**Results for crystals of space group R3m: minimum optical phonon frequency, density of states near the Fermi level and maximum zone-centre phonon frequency without LO shift**

The table lists 8 crystals of space group R3m with their minimum optical phonon frequency, density of states near the Fermi level and maximum zone-centre phonon frequency without LO shift. All values were calculated with PBE in VASP.

```
crystal,min. optical phonon at Γ (cm⁻¹),DOS within 0.2 eV of the Fermi level (states/eV per atom),"max. phonon at Γ, no LO shift (cm⁻¹)"
SiSnC2,118,0.10,863
NbVCO,201,0.45,720
Ta3C2,91,0.43,648
LiBTe2,29,0.30,581
In4AsP2N,35,0.09,473
Ga2SbP,58,0.05,328
GaInSbP,49,0.16,315
ZnCuSe2,53,0.52,203
```

Across these crystals, the minimum optical phonon frequency says little about the density of states near the Fermi level. The mean density of states near the Fermi level is 0.10 states/eV per atom for the 3 crystals that contain phosphorus, and 0.36 states/eV per atom for the others.